VASP was used with PBEsol to calculate effective electron mass, volume per atom and band gap. The calculations cover 7 crystals that contain sodium. The table below gives the results.

```
crystal           structure  electron mass (mₑ)  volume per atom (Å³)  band gap (eV)
NaLiCO3                C2/m                 0.7                10.768          4.312
Na6CdCl8              Fm-3m                 0.5                23.322          4.134
NaLiTa2O6              Cmmm                 0.4                11.618          2.293
K5Na3S4               P-43m                 0.3                29.464          2.285
NaCdCl3    cubic perovskite                 0.2                27.075          1.743
Na2SnSe3                P-1                 0.2                26.371          1.081
Na9SbP2                Immm                 0.1                22.387          0.552
```

Sorting by effective electron mass gives a rough picture of the band gap. Crystals with a larger effective electron mass mostly also have a larger band gap. Of all crystals in the table, NaLiCO3 has the largest effective electron mass, with 0.7 mₑ. Na9SbP2 has the smallest, with 0.1 mₑ.